**Films with (0001) faces: maximum atomic spin moment and density of states near the Fermi level**

The maximum atomic spin moment and density of states near the Fermi level given here for 9 films with (0001) faces are computed values. They come from WC calculations carried out with FLEUR MaX-R8.1. All calculations start from structures that PBEsol had already relaxed.

| crystal | crystal structure | film | max. spin moment of an atom (μB) | DOS within 0.2 eV of the Fermi level (states/eV per atom) |
|---|---|---|---|---|
| Ti6SnPb(0001) | – | 10 Å, Sn at the surface | 0.37 | 1.31 |
| Ti6AlPb(0001) | – | 10 Å, Al at the surface | 0.47 | 1.34 |
| Ti6InPb(0001) | – | 10 Å, In at the surface | 0.49 | 1.32 |
| Ni(0001) | hcp | 12.1 Å | 0.70 | 1.98 |
| VSi2(0001) | – | 10 Å, V at the surface | 0.84 | 0.69 |
| CoIr2(0001) | CdI2 type | 19.1 Å | 1.51 | 1.26 |
| Co(0001) | P6_3/mmc | 6.0 Å | 1.71 | 1.17 |
| CoNi3(0001) | P6_3/mmc | 4.0 Å | 1.83 | 1.53 |
| Pr2O3(0001) | P-3m1 | 5.9 Å | 1.93 | 2.00 |

The maximum atomic spin moment of Pr2O3(0001) is the largest in this set, at 1.93 μB. At the other end, Ti6SnPb(0001) has a maximum atomic spin moment of 0.37 μB. The data give no sign of a systematic connection between density of states near the Fermi level and maximum atomic spin moment.